The table below gives the elastic constant C44 and Poisson's ratio of 17 crystals that contain sulfur, calculated with LDA in the unnamed plane-wave code.

| crystal | C44 (GPa) | Poisson's ratio |
|---|---|---|
| ScAlGa2S6 (R3) | 31.87 | 0.3371 |
| GeS (rock salt) | 37.74 | 0.2024 |
| Zn5CdS5O (P3m1) | 24.89 | 0.3859 |
| NbPbS2 (P6_3/mmc) | 7.21 | 0.3460 |
| InPS4 (I-4) | 22.33 | 0.2779 |
| Hg3TeS2 (I4/mmm) | 20.08 | 0.3554 |
| LiBiSO (P4/nmm) | 40.11 | 0.2693 |
| Cd6TeSe3S2 (P3m1) | 13.46 | 0.3753 |
| Zn5CdS6 (P3m1) | 26.40 | 0.3261 |
| TaPbS2 (P6_3/mmc) | 7.31 | 0.3437 |
| TeSO6 (R-3) | 226.84 | 0.1279 |
| Hg6TeSe3S2 (P3m1) | 12.27 | 0.3833 |
| BiPS4 (I-4) | 12.27 | 0.3874 |
| YNbSiGeS8 (I-4m2) | 35.84 | 0.3227 |
| PbS (rock salt) | 19.69 | 0.2736 |
| InMo3S3 (P6_3/m) | 29.35 | 0.2592 |
| Sn2SeS3 (R-3m) | 25.96 | 0.2402 |

The Poisson's ratio runs from 0.1279 for TeSO6 up to 0.3874 for BiPS4. Here Poisson's ratio and elastic constant C44 tend to go in opposite directions: where the Poisson's ratio is higher, the elastic constant C44 is mostly lower. Zn5CdS5O and TaPbS2 run against this: Zn5CdS5O has the higher Poisson's ratio (0.3859 against 0.3437), yet its elastic constant C44 is higher (24.89 GPa against 7.31 GPa). The same thing happens for ScAlGa2S6 and PbS. Although ScAlGa2S6 has the higher Poisson's ratio of the two (0.3371 compared with 0.2736), its elastic constant C44 (31.87 GPa) is higher than that of PbS (19.69 GPa). Averaged over the 3 crystals that contain cadmium, the Poisson's ratio is 0.3624, compared with 0.2947 for the remaining ones.